**The electron affinity, band gap and ionisation energy of films that contain oxygen**

The 6 films that contain oxygen in the following table are characterised by their electron affinity, band gap and ionisation energy, each value being the result of a calculation with vdW-DF-C09 in SIESTA 5.4.2. It should be said that the structures were not relaxed in these calculations but had been relaxed beforehand with PBEsol.

```
crystal         crystal structure    film  electron affinity (eV)  band gap (eV)  ionisation energy (eV)
LiIO3(10-10)                 P6_3   4.7 Å                   1.870          4.315                     6.2
SrHfO3(100)                I4/mcm  11.4 Å                   1.910          4.009                     5.9
ScAlO3(11-20)                 R3c   5.1 Å                   2.848          3.677                     6.5
YNbO4(100)                   P2_1  15.3 Å                   4.229          2.482                     6.7
MgZn3O4(11-20)               P3m1   8.1 Å                   4.077          1.845                     5.9
Cu2O(111)                   Pn-3m   4.9 Å                   4.583          0.836                     5.4
```

The electron affinity broadly moves against the band gap, so that crystals whose band gap is larger tend to have an electron affinity that is smaller. A departure from this tendency is seen for YNbO4(100) and MgZn3O4(11-20). Of the two, YNbO4(100) has the larger band gap, 2.482 eV compared with 1.845 eV, whereas its electron affinity, 4.229 eV, is larger than the 4.077 eV of MgZn3O4(11-20). The largest electron affinity in the table belongs to Cu2O(111) and the smallest to LiIO3(10-10), the two values being 4.583 eV and 1.870 eV.